### Results for crystals that contain nitrogen: band gaps

PBEsol calculations in Quantum ESPRESSO gave the band gaps listed here for 9 crystals that contain nitrogen. Before these calculations, the structures had been relaxed with PBE. Unlike the other columns, the mean atomic mass followed directly from the formula.

```
crystal,structure,mean atomic mass (u),band gap (eV)
Si2GeN4,Cc,26.4,3.2
MgGeN2,Pna2_1,31.2,2.6
NaLi2N3O6,Imm2,14.6,2.1
AlBN2,Cm,16.5,2.1
Al3GaIn2N6,P31m,38.7,1.4
Sc3InN4,Pmmm,38.2,0.7
YIn3N4,Pm-3m,61.2,0.0
YSc2N3,P-3m1,36.8,0.0
Ta5WN6,P-31m,97.7,0.0
```

In most pairs of crystals, the one with the larger band gap had the lower mean atomic mass. Against this tendency, Si2GeN4 had a larger band gap than NaLi2N3O6 (3.2 eV and 2.1 eV) but a higher mean atomic mass (26.4 u and 14.6 u).

PBEsol band gaps tend to be smaller than the measured ones.